## Data set of films that contain selenium: ionisation energy, mean nearest-neighbour distance and surface energy

The table below gives ionisation energy, mean nearest-neighbour distance and surface energy for 14 films that contain selenium, calculated with PBEsol using GPAW.

<table>
<tr><th>crystal</th><th>crystal structure</th><th>film</th><th>ionisation energy (eV)</th><th>mean nearest-neighbour distance (Å)</th><th>surface energy (J/m²)</th></tr>
<tr><td>Zn3TeSeS(100)</td><td>Imm2</td><td>4.0 Å</td><td>5.2</td><td>2.34</td><td>0.32</td></tr>
<tr><td>ZnHgSeS(11-20)</td><td>P3m1</td><td>6.0 Å</td><td>5.8</td><td>2.38</td><td>0.22</td></tr>
<tr><td>Zn2HgSe3(100)</td><td>Imm2</td><td>8.2 Å</td><td>5.6</td><td>2.43</td><td>0.32</td></tr>
<tr><td>CdHgSeS(11-20)</td><td>R3m</td><td>4.2 Å</td><td>5.6</td><td>2.49</td><td>0.24</td></tr>
<tr><td>Cd2HgSeS2(11-20)</td><td>P3m1</td><td>8.4 Å</td><td>5.7</td><td>2.49</td><td>0.32</td></tr>
<tr><td>BaTiSe3(11-20)</td><td>P3m1</td><td>6.8 Å</td><td>5.0</td><td>2.55</td><td>−0.02</td></tr>
<tr><td>NaCuSe(100)</td><td>P4/nmm</td><td>10.1 Å</td><td>3.5</td><td>2.56</td><td>0.45</td></tr>
<tr><td>ZnHg2Te2Se(100)</td><td>Imm2</td><td>8.8 Å</td><td>5.1</td><td>2.61</td><td>0.20</td></tr>
<tr><td>Na2Li2TeSe(11-20)</td><td>R3m</td><td>4.7 Å</td><td>4.4</td><td>2.68</td><td>0.25</td></tr>
<tr><td>Cd3Te2Se(100)</td><td>I-4m2</td><td>9.0 Å</td><td>5.3</td><td>2.68</td><td>0.28</td></tr>
<tr><td>Pb2SeS(110)</td><td>P4/mmm</td><td>6.0 Å</td><td>4.4</td><td>2.71</td><td>0.18</td></tr>
<tr><td>CdPbSe2(11-20)</td><td>R-3m</td><td>6.2 Å</td><td>4.6</td><td>2.71</td><td>0.53</td></tr>
<tr><td>Pb3SeS2(11-20)</td><td>P-3m1</td><td>8.4 Å</td><td>4.6</td><td>2.74</td><td>0.35</td></tr>
<tr><td>SnSe(110)</td><td>rock salt</td><td>12.6 Å</td><td>4.4</td><td>2.78</td><td>0.36</td></tr>
</table>

Across the table, a larger mean nearest-neighbour distance tends to go with a lower ionisation energy. Compare CdPbSe2(11-20) with NaCuSe(100). Although CdPbSe2(11-20) has the larger mean nearest-neighbour distance (2.71 Å, against 2.56 Å), its ionisation energy of 4.6 eV is higher than the 3.5 eV of NaCuSe(100). The ionisation energy ranges from 3.5 eV for NaCuSe(100) to 5.8 eV for ZnHgSeS(11-20).